The net spin moment per atom and volume per atom of crystals of space group Im-3m

For 8 crystals of space group Im-3m, the net spin moment per atom and volume per atom were calculated with PBE+U, using VASP. The table collects the results. Mean atomic masses are given by the formula of each crystal and are not results of the calculations.

\begin{tabular}{lrrr}
\hline
crystal & net moment per atom (μB) & mean atomic mass (u) & volume per atom (Å³) \\
\hline
Na4ZnNi3F12 & 0.100 & 28 & 12.82 \\
Ni3NF12 & 0.312 & 26 & 13.66 \\
LiEu4B3N6 & 2.000 & 52 & 14.73 \\
Cs4Co3NiF12 & 0.050 & 50 & 15.60 \\
Gd4RhIr6Ge6 & 1.679 & 137 & 17.92 \\
Gd4Ga12Co & 0.000 & 90 & 19.02 \\
Eu4Ga12Ni & 0.000 & 88 & 20.46 \\
Eu4Ga12Pt & 0.000 & 96 & 20.77 \\
\hline
\end{tabular}

There is a tendency for the volume per atom to be smaller in crystals whose net spin moment per atom is larger. The tendency does not hold for LiEu4B3N6 and Na4ZnNi3F12. The net spin moment per atom of LiEu4B3N6 is larger (2.000 μB against 0.100 μB), but its volume per atom is larger (14.73 Å³ against 12.82 Å³). The 3 crystals that contain gallium have a mean net spin moment per atom of 0.000 μB, the others one of 0.828 μB.